Crystals with the zinc-blende structure, with calculated elastic constant C44, minimum direct gap, longitudinal speed of sound and bulk modulus

For 9 crystals with the zinc-blende structure, the elastic constant C44, minimum direct gap, longitudinal speed of sound and bulk modulus were calculated with LDA, using GPAW 26.7.0. The results are given in the following table.

| crystal | C44 (GPa) | minimum direct gap (eV) | longitudinal speed of sound (km/s) | bulk modulus (GPa) |
|---|---|---|---|---|
| AlAs | 53.54 | 2.0 | 5.880 | 76 |
| BAs | 155.95 | 3.3 | 7.817 | 148 |
| CdS | 28.00 | 0.9 | 4.312 | 69 |
| GaAs | 56.77 | 0.5 | 5.027 | 76 |
| ZnO | 69.10 | 0.7 | 6.036 | 163 |
| BeTe | 53.03 | 3.6 | 4.788 | 64 |
| CuCl | 17.01 | 0.6 | 4.425 | 75 |
| InP | 46.07 | 0.6 | 4.895 | 72 |
| AgCl | 2.20 | 0.8 | 3.204 | 49 |

The data show that a higher elastic constant C44 is usually found alongside a higher longitudinal speed of sound. An exception is found in AlAs and GaAs: the longitudinal speed of sound of AlAs is higher (5.880 km/s against 5.027 km/s), but its elastic constant C44 of 53.54 GPa is lower than the 56.77 GPa of GaAs. Among these crystals the longitudinal speed of sound is highest for BAs (7.817 km/s) and lowest for AgCl (3.204 km/s). A mean longitudinal speed of sound of 6.241 km/s is found for the 3 crystals that contain arsenic, and one of 4.610 km/s for the others.